## Crystals that contain hafnium: density and formation energy

We run VASP 6.6.1 with PBE on 14 crystals that contain hafnium and report their calculated density and formation energy in the table.

```
crystal              density (g/cm³)  formation energy (eV/atom)
HfTa2Nb2C5 (R-3m)              11.37                      -0.721
Li6Hf2Se7 (C2/c)                4.87                      -1.269
ZrHfSiGe (Pmm2)                 8.26                      -0.518
Hf2NbMo2C5 (I4/mmm)            10.24                      -0.468
HfTaSi2 (R-3m)                  9.55                      -0.318
ZrHfS4 (I-4m2)                  4.57                      -1.456
HfWSi (P3m1)                   12.04                       0.037
HfMoSi (Pnma)                  10.07                      -0.702
Zr2HfTiO8 (Cmmm)                6.00                      -3.332
Zr2HfCN2 (I4/mmm)               9.03                      -1.541
Hf4Al2CN (P-3m1)               10.16                      -0.912
Hf2Ti2MoN5 (R3m)                9.73                      -1.398
ZrHfS3O (Imma)                  5.31                      -1.874
Mg4HfGeO8 (P3m1)                4.73                      -2.569
```

Crystals with a higher formation energy mostly have a higher density as well. HfTaSi2 and HfTa2Nb2C5 run against this tendency: HfTaSi2 has the higher formation energy of the two (-0.318 eV/atom against -0.721 eV/atom), yet its density, 9.55 g/cm³, is lower than that of HfTa2Nb2C5, 11.37 g/cm³. At 12.04 g/cm³, the density of HfWSi exceeds that of every other crystal here, and at 4.57 g/cm³, the density of ZrHfS4 falls below all the rest.